The table below lists the mean nearest-neighbour distance and formation energy of 7 crystals that contain sulfur, all calculated with SevenNet-l3i5 in SevenNet.

```
crystal,structure,mean nearest-neighbour distance (Å),formation energy (eV/atom)
SnPbSeS,R3m,2.98,-0.48
Mg3Ag2P2S,P4/mmm,2.62,-0.52
Na6S2ClO8F,Fm-3m,1.87,-1.94
Sn4Se3S,P4/mmm,2.97,-0.42
Y4S3O3,P2/m,2.43,-2.59
ZrTiS4,P-4m2,2.51,-1.12
Zn2Cd2TeS3,Pmmm,2.66,-0.35
```

On the whole, crystals with a larger mean nearest-neighbour distance also tend to have a higher formation energy, although the trend is not without exceptions. A counterexample is SnPbSeS, whose mean nearest-neighbour distance (2.98 Å) is larger than that of Zn2Cd2TeS3 (2.66 Å) but whose formation energy (-0.48 eV/atom) is lower than the value for Zn2Cd2TeS3 (-0.35 eV/atom). Of all the crystals listed, SnPbSeS has the largest mean nearest-neighbour distance (2.98 Å) and Na6S2ClO8F the smallest (1.87 Å).